For each of 7 crystals that contain bromine, the file records the Debye temperature and Poisson's ratio as calculated with r2SCAN+D4 using the unnamed plane-wave code.

```
crystal     structure  elastic Debye temperature (K)  Poisson's ratio
Rb4Br3Cl        Im-3m                          174.6           0.2517
K4Br3Cl         Im-3m                          206.5           0.2680
CuBr      zinc blende                          171.4           0.4018
Cu3AgBr4        P-43m                          114.1           0.4480
CuAgBr2         P-4m2                           77.4           0.4711
AgBr      zinc blende                           61.6           0.4762
CuAg3Br4        P-43m                           63.6           0.4780
```

Across the set, Poisson's ratio ranges from 0.2517 for Rb4Br3Cl to 0.4780 for CuAg3Br4. There is a broad tendency for a higher Poisson's ratio to go with a lower Debye temperature. The trend does not hold for K4Br3Cl and Rb4Br3Cl. Although K4Br3Cl has the higher Poisson's ratio of the two (0.2680 versus 0.2517), its Debye temperature of 206.5 K is higher than that of Rb4Br3Cl (174.6 K). Averaged over the 4 entries that contain silver, the Poisson's ratio is 0.4683, compared with 0.3072 for the rest.